**Calculated mean nearest-neighbour distance and density for crystals of space group Fddd**

The table below gives the mean nearest-neighbour distance and density of 8 crystals of space group Fddd, as calculated with SevenNet-0 in SevenNet. The column with the mean atomic mass is given by the formula alone and is not a calculated result.

| crystal | mean atomic mass (u) | mean nearest-neighbour distance (Å) | density (g/cm³) |
|---|---|---|---|
| Nb | 92.91 | 2.7066 | 8.361 |
| GeO2 | 34.88 | 1.7425 | 3.424 |
| SiO2 | 20.03 | 1.6221 | 2.369 |
| TiSi2 | 34.68 | 2.5554 | 4.047 |
| SnO2 | 50.24 | 1.9424 | 3.554 |
| TaSi2 | 79.04 | 2.5962 | 8.861 |
| TiAl2 | 33.94 | 2.7318 | 3.431 |
| In2Ir | 140.62 | 2.7499 | 11.340 |

The highest density in the table is found for In2Ir (11.340 g/cm³), and the lowest for SiO2 (2.369 g/cm³). A tendency can be seen for the density to be higher where the mean atomic mass is higher. An exception is seen with Nb and TaSi2: Nb has the higher mean atomic mass (92.91 u against 79.04 u), yet its density (8.361 g/cm³) is lower than that of TaSi2 (8.861 g/cm³). The heavier atoms of Nb would by themselves give a higher density. This is outweighed, however, by a volume per atom of 18.45 Å³, against 14.81 Å³ for TaSi2, and since density is mean atomic mass divided by volume per atom, Nb ends up the less dense of the two. A mean density of 3.116 g/cm³ is found for the 3 crystals that contain oxygen, compared with 7.208 g/cm³ for the rest.